## Computed Drude plasma energy, density of states near the Fermi level and product of resistivity and mean free path across crystals that contain titanium

Calculated Drude plasma energy, density of states near the Fermi level and product of resistivity and mean free path are given for 7 crystals that contain titanium, using PBEsol as implemented in GPAW 26.7.0.

| crystal | structure | Drude plasma energy (eV) | DOS within 0.2 eV of the Fermi level (states/eV per atom) | resistivity × mean free path (×10⁻¹⁶ Ω m²) |
|---|---|---|---|---|
| TiW2 | CdI2 type | 6.1 | 1.043 | 6.701 |
| Ti2VC3 | P-3m1 | 4.1 | 0.337 | 12.709 |
| TiNbSi4 | F222 | 4.2 | 0.257 | 19.659 |
| TiAl2Cu | P3m1 | 3.8 | 0.740 | 12.368 |
| HfTiSi4 | F222 | 5.4 | 0.338 | 12.179 |
| Ti2Mo3 | R-3m | 4.4 | 0.954 | 10.588 |
| ZrTiSi4 | F222 | 5.2 | 0.351 | 12.421 |

Densities of states near the Fermi level range from 0.257 states/eV per atom for TiNbSi4 to 1.043 states/eV per atom for TiW2. The data show a tendency for density of states near the Fermi level to be lower where product of resistivity and mean free path is larger.

This does not hold for TiAl2Cu and HfTiSi4: TiAl2Cu has the larger product of resistivity and mean free path (12.368 ×10⁻¹⁶ Ω m² against 12.179 ×10⁻¹⁶ Ω m²), but its density of states near the Fermi level is higher (0.740 states/eV per atom against 0.338 states/eV per atom). The 3 crystals that contain silicon have a mean density of states near the Fermi level of 0.315 states/eV per atom, the others 0.768 states/eV per atom.